# Calculated degree of spin polarisation near the Fermi level and net spin moment per atom for crystals that contain erbium

The following data cover 6 crystals that contain erbium. For each, the table gives the degree of spin polarisation near the Fermi level and net spin moment per atom, calculated with LDA in VASP 6.6.1.

```
crystal      structure  degree of spin polarisation (%)  net moment per atom (μB)
ErAs         rock salt                            92.99                      1.35
ErCd         CsCl type                            88.94                      1.16
ErNiSb    half-Heusler                            92.06                      0.93
Er2Al3Cu          R-3m                            86.67                      0.81
ErCu4Pt          F-43m                            80.30                      0.42
ErV2CoH6          Amm2                            63.91                      0.23
```

Broadly, the degree of spin polarisation near the Fermi level follows the net spin moment per atom: a larger net spin moment per atom mostly goes with a higher degree of spin polarisation near the Fermi level. Compare ErCd with ErNiSb: the net spin moment per atom of ErCd is larger (1.16 μB against 0.93 μB), while its degree of spin polarisation near the Fermi level is lower (88.94 % against 92.06 %). This runs against the tendency. Among these crystals the degree of spin polarisation near the Fermi level is highest for ErAs and lowest for ErV2CoH6, with values of 92.99 % and 63.91 %.